Entries: 10 crystals that contain oxygen. Columns: volume per atom and density, as calculated with PBE in VASP 6.6.1. The mean atomic mass follows directly from the formula and is not a calculated value.

\begin{tabular}{lrrrr}
\hline
crystal & structure & volume per atom (Å³) & mean atomic mass (u) & density (g/cm³) \\
\hline
Al2O3 & P1 & 12.61 & 20 & 2.7 \\
Al3O2 & R-3m & 14.34 & 23 & 2.6 \\
SmInO & P6\_3mc & 23.20 & 94 & 6.7 \\
SrTiO3 & P6/mmm & 18.67 & 37 & 3.3 \\
Rb4O & I-43m & 65.13 & 72 & 1.8 \\
BaTiO3 & Pm & 13.66 & 47 & 5.7 \\
Zn7O & P-3m1 & 14.37 & 59 & 6.8 \\
Sn2TeO2 & P6/mmm & 22.82 & 79 & 5.8 \\
Ge2Te3O & R-3m & 23.50 & 91 & 6.4 \\
MnCuO2 & C2/m & 11.87 & 38 & 5.3 \\
\hline
\end{tabular}

The volume per atom ranges from 11.87 Å³ for MnCuO2 to 65.13 Å³ for Rb4O. Crystals with a larger volume per atom mostly have a higher mean atomic mass.

The comparison between Al3O2 and MnCuO2 breaks the pattern. The volume per atom is 14.34 Å³ for Al3O2 and 11.87 Å³ for MnCuO2, but the mean atomic mass of Al3O2, 23 u, is lower than the 38 u found for MnCuO2. The volume per atom of Al3O2 is 14.34 Å³, that of Zn7O is 14.37 Å³, nearly the same. The mean atomic mass is 23 u for Al3O2 but 59 u for Zn7O.